### Elastic constant C33 and shear modulus of crystals of three elements

The table below lists the elastic constant C33 and shear modulus of 12 crystals of three elements, which we calculate with PET-OMAD-S in UPET 0.3.1.

| crystal | C33 (GPa) | shear modulus (GPa) |
|---|---|---|
| TaNbN2 (P321) | 605.09 | 164 |
| TiB12C2 (R-3m) | 486.02 | 161 |
| ReMoO6 (P4mm) | 396.77 | 110 |
| NaMo3O9 (P6/mmm) | 498.91 | 93 |
| Si2BP (I-42d) | 198.06 | 84 |
| InB2P3 (I-4m2) | 213.11 | 62 |
| V3Ga3N8 (P-6) | 276.67 | 41 |
| Si5Ge4Sn (R3m) | 137.38 | 37 |
| Ga3As2N (P3m1) | 172.69 | 36 |
| GaAlSb2 (P3m1) | 101.16 | 26 |
| Zn5CdTe6 (P3m1) | 92.27 | 21 |
| MgHfSb2 (R-3m) | 81.36 | 21 |

At the top of the range for elastic constant C33 stands TaNbN2 with 605.09 GPa. At the bottom stands MgHfSb2 with 81.36 GPa. In most cases, a higher elastic constant C33 goes together with a higher shear modulus. The tendency does not hold for V3Ga3N8 and Si2BP. With 276.67 GPa against 198.06 GPa, V3Ga3N8 has the higher elastic constant C33, yet its shear modulus (41 GPa) is lower than that of Si2BP (84 GPa).